### Formation energy and volume per atom of crystals that contain nickel

Below are 10 crystals that contain nickel with their formation energy and volume per atom. We computed them with RPBE, using SIESTA. The mean atomic mass is not a calculated result. It follows from the formula.

| crystal | structure | formation energy (eV/atom) | volume per atom (Å³) | mean atomic mass (u) |
|---|---|---|---|---|
| NiAs2O6 | P-31m | −0.85 | 10.625 | 34 |
| HfNi2SnO6 | R3 | −1.58 | 11.915 | 51 |
| NiSi | Pmmn | −0.40 | 11.936 | 43 |
| Co3Ni3WMo | P3m1 | −0.04 | 11.998 | 79 |
| NiPtSi | Pm | −0.58 | 13.419 | 94 |
| Ni3PdPt4Si8 | Pm | −0.53 | 14.469 | 80 |
| NiRu2 | fluorite | 0.81 | 14.953 | 87 |
| Ni2AgSn | F-43m | 0.17 | 15.752 | 86 |
| Al3Ga3Ni2Pt2 | Pm | −0.61 | 15.796 | 80 |
| Ni3Pb2S2 | R-3m | −0.24 | 19.379 | 94 |

Crystals with a larger volume per atom mostly have a higher mean atomic mass as well. Al3Ga3Ni2Pt2 is an exception. Its volume per atom is larger than that of NiPtSi (15.796 Å³ against 13.419 Å³), but its mean atomic mass is lower (80 u against 94 u). The volume per atom of HfNi2SnO6 is 11.915 Å³, close to the 11.998 Å³ of Co3Ni3WMo. Yet the mean atomic mass is 51 u for HfNi2SnO6 and 79 u for Co3Ni3WMo.